# Computed mean nearest-neighbour distance, surface energy and work function, films with (11-20) faces

Included here are 18 films with (11-20) faces, each with its mean nearest-neighbour distance, surface energy and work function. The calculations were carried out in GPAW at the PBEsol level.

| crystal | crystal structure | film | mean nearest-neighbour distance (Å) | surface energy (J/m²) | work function (eV) |
|---|---|---|---|---|---|
| Nb2CN(11-20) | P3m1 | 8.1 Å | 1.997 | 1.7 | 3.9 |
| NbSiGeC(11-20) | P3m1 | 3.7 Å | 2.046 | 1.4 | 3.5 |
| ZrWC2(11-20) | P-6m2 | 6.1 Å | 2.079 | 2.7 | 3.5 |
| TiTaC2(11-20) | R-3m | 9.3 Å | 2.124 | 3.9 | 4.1 |
| Cu2AsCl(11-20) | P3m1 | 10.0 Å | 2.286 | 0.1 | 5.3 |
| FeNi(11-20) | WC type | 6.2 Å | 2.413 | 2.6 | 4.4 |
| NiRuGe4(11-20) | R-3m | 8.1 Å | 2.432 | 1.1 | 4.6 |
| AlNi(11-20) | R-3m | 6.8 Å | 2.434 | 1.9 | 4.4 |
| LiRh(11-20) | WC type | 5.3 Å | 2.526 | 1.9 | 3.8 |
| Ba2N(11-20) | R-3m | 9.9 Å | 2.531 | 0.4 | 2.2 |
| Ca2Y2As2C(11-20) | P-6m2 | 8.3 Å | 2.562 | 0.8 | 3.1 |
| ZnCrTe2(11-20) | R-3m | 3.9 Å | 2.586 | 0.5 | 4.5 |
| ScSe(11-20) | NiAs type | 3.7 Å | 2.615 | 0.7 | 3.8 |
| Ti(11-20) | hcp | 5.8 Å | 2.707 | 2.1 | 3.2 |
| Ag3Pd(11-20) | P-6m2 | 7.1 Å | 2.727 | 1.4 | 4.4 |
| TaNb3Mo2(11-20) | P-3m1 | 6.8 Å | 2.733 | 2.7 | 4.7 |
| Al(11-20) | hcp | 11.4 Å | 2.758 | 1.1 | 4.1 |
| Bi(11-20) | R-3m | 13.6 Å | 3.030 | 0.5 | 4.0 |

Across the set, work function ranges from 2.2 eV for Ba2N(11-20) to 5.3 eV for Cu2AsCl(11-20). Across these entries, work function does not follow mean nearest-neighbour distance in any obvious way. Ca2Y2As2C(11-20) and ZnCrTe2(11-20) have nearly the same mean nearest-neighbour distance (2.562 Å and 2.586 Å) but clearly different values of work function (3.1 eV and 4.5 eV).